The table lists the change in volume per atom and distance to the site's neighbours of 12 point defects in crystals that contain mercury, calculated with SevenNet-0 in SevenNet.

```
crystal      crystal structure                      defect  change in volume (%)  mean distance to neighbours (Å)
MgZn3Hg2Te6                 Cm                    16.7% As                −3.293                           2.5742
CdHg5S6                     Pm                      10% Al                −1.809                           2.3196
Ag2HgSiS4                I-42m  Ga-doped, cell of 32 atoms                −1.725                           2.4340
Hg4Pt                    Im-3m                    12.5% Mg                −1.683                           2.6536
GaCuHg2S4                  I-4                      25% Ag                −1.587                           2.5470
ZnHgS2                    P3m1                    11.1% Ga                −1.307                           2.3270
Zn3Hg2PbSe6                 Cm  Al-doped, cell of 36 atoms                −1.128                           2.4353
Zn3CdHg4Te8                R3m  Au-doped, cell of 48 atoms                −0.687                           2.7190
ZnHgTeSe                   R3m  Bi-doped, cell of 28 atoms                −0.372                           2.8146
MgHgSe2                   P3m1                    5.56% Sb                 1.113                           2.7820
HgS                zinc blende  Cl-doped, cell of 32 atoms                 1.429                           2.9472
HgTe               zinc blende                     12.5% I                 2.070                           3.1771
```

The change in volume per atom is largest for HgTe with 12.5% I, with 2.070 %, and smallest for MgZn3Hg2Te6 with 16.7% As, with −3.293 %. Crystals with a larger change in volume per atom tend to have a larger distance to the site's neighbours as well, though not without exceptions. The tendency does not hold for ZnHgS2 with 11.1% Ga compared with MgZn3Hg2Te6 with 16.7% As. With change in volume per atom values of −1.307 % and −3.293 %, their distances to the site's neighbours are 2.3270 Å and 2.5742 Å, so the distance to the site's neighbours of ZnHgS2 with 11.1% Ga is smaller.